Computed mean nearest-neighbour distance and density for a set of crystals that contain mercury

Calculations with revPBE, carried out in GPAW, gave the mean nearest-neighbour distance and density of 6 crystals that contain mercury shown in the table. The mean atomic mass in the table was obtained from the chemical formula and was not a result of the calculations.

```
crystal    structure  mean nearest-neighbour distance (Å)  density (g/cm³)  mean atomic mass (u)
AgHgO         P4/mmm                                 2.32              9.2                   108
Y2ZnHg       Heusler                                 3.19              7.3                   111
Hg2TeSe         P3m1                                 2.79              7.2                   152
CsHgSb      P6_3/mmc                                 3.34              5.7                   152
In2HgS4       spinel                                 2.63              5.4                    80
ZnIn4HgS8      F-43m                                 2.56              4.9                    70
```

With 3.34 Å, CsHgSb showed the largest mean nearest-neighbour distance of all entries. At the other end, the mean nearest-neighbour distance of AgHgO was 2.32 Å. In most cases, a larger mean nearest-neighbour distance was accompanied by a higher mean atomic mass. An exception was Y2ZnHg, whose mean nearest-neighbour distance of 3.19 Å exceeded the 2.79 Å of Hg2TeSe, while its mean atomic mass of 111 u was lower than the 152 u of Hg2TeSe. With revPBE, volumes usually come out slightly above measured values, and densities correspondingly slightly below.